The table below lists the volume per atom, Young's modulus and elastic constant C13 of 8 crystals that contain selenium, which I calculated with PBE in VASP. The column with the mean atomic mass needs no calculation, since the formula already fixes it.

```
crystal            volume per atom (Å³)  Young's modulus (GPa)  C13 (GPa)  mean atomic mass (u)
CsAu3Se2 (P-3m1)                   34.6                   7.43       5.46                146.96
BeCd2Te2Se (P3m1)                  29.4                  45.09      28.67                 94.67
MgCd3Se4 (P3m1)                    29.1                  40.09      31.06                 84.68
BaMgSe2 (R-3m)                     28.4                  52.97      30.87                 79.89
ZnCdHgSe3 (P3m1)                   28.0                  44.39      31.34                102.55
ZnHgSe2 (P3m1)                     27.1                  47.30      31.33                105.98
BaLi2Se2 (I4/mmm)                  23.3                  54.09      21.28                 61.83
Zn2SeS (P3m1)                      21.9                  76.01      34.82                 60.45
```

If we sort the table by Young's modulus, CsAu3Se2 comes at one end with 7.43 GPa and Zn2SeS at the other with 76.01 GPa. If I compare two crystals from the table, the one with the higher Young's modulus more often than not has the smaller volume per atom. Compare BeCd2Te2Se and MgCd3Se4. The Young's modulus is 45.09 GPa for BeCd2Te2Se and 40.09 GPa for MgCd3Se4, the volume per atom 29.4 Å³ and 29.1 Å³. Here the crystal with the higher Young's modulus has the larger volume per atom, contrary to the trend.